This table lists the elastic constant C11 and elastic constant C44 of 16 crystals that contain lead. We calculate all values with PET-OMat-S in UPET.

| crystal | C11 (GPa) | C44 (GPa) |
|---|---|---|
| MnFePb4Te2Se4 (P3m1) | 63.99 | 29 |
| CdW6PbSe6 (P-6) | 42.15 | 16 |
| Ge5Pb3 (P3m1) | 66.36 | 16 |
| Si3PbC4 (P3m1) | 338.32 | 100 |
| Si4PbC5 (P3m1) | 358.47 | 103 |
| MoPbO3 (cubic perovskite) | 197.93 | 51 |
| Pb4TeSeS2 (P3m1) | 44.30 | 8 |
| BaPb2S3 (P-3m1) | 79.67 | 37 |
| PbZrO3 (cubic perovskite) | 292.89 | 64 |
| CdNi6Hg2Pb3 (P-6m2) | 157.14 | 29 |
| Cr3Mo3Pb2 (R32) | 165.45 | 51 |
| GePb4Te5 (R-3m) | 62.91 | 33 |
| Ge2SnPb (P-4m2) | 76.69 | 30 |
| Al4Pb (R-3m) | 57.95 | 1 |
| Cd7Pb (P4/mmm) | 46.10 | 3 |
| Pr2SnPb2 (P4/mbm) | 55.98 | 27 |

Crystals with a higher elastic constant C44 mostly have a higher elastic constant C11 as well. The tendency does not hold for CdW6PbSe6 and Al4Pb. Although CdW6PbSe6 has a higher elastic constant C44 (16 GPa, against 1 GPa for Al4Pb), its elastic constant C11 of 42.15 GPa is lower than the 57.95 GPa of Al4Pb. The table's highest elastic constant C11 belongs to Si4PbC5 (358.47 GPa), its lowest to CdW6PbSe6 (42.15 GPa).